Below are calculated maximum atomic spin moments for 9 crystals that contain titanium. The method throughout is AM05, and the code is Quantum ESPRESSO. We did not relax the structures again here. They come from an earlier relaxation with PBE. Keep in mind that the mean atomic mass is fixed by the formula and is not an output of the calculations.

| crystal | structure | max. spin moment of an atom (μB) | mean atomic mass (u) |
|---|---|---|---|
| TiTaCo | P3m1 | 0.44 | 96 |
| HfTi2VSe8 | P2 | 0.99 | 80 |
| TiCoGe | P-62m | 0.00 | 60 |
| Ti3Co3Si2Ge | P-6 | 0.00 | 50 |
| HfTi2VS8 | P2 | 0.78 | 48 |
| La3Ti2AlO9 | P-3m1 | 0.00 | 46 |
| Sc2TiBiO6 | R32 | 0.00 | 44 |
| HfTi2VO8 | P2 | 0.71 | 38 |
| YTiO3 | P3m1 | 0.66 | 37 |

- As far as this table goes, the maximum atomic spin moment and the mean atomic mass are not related in any obvious way.
- Look at HfTi2VO8 0.71 μB, HfTi2VS8 0.78 μB, HfTi2VSe8 0.99 μB. One element is swapped for the next one down its group each time, and the maximum atomic spin moment increases at every step.
- Averaged over the 3 crystals that contain vanadium, the maximum atomic spin moment is 0.83 μB, compared with 0.18 μB for the remaining ones.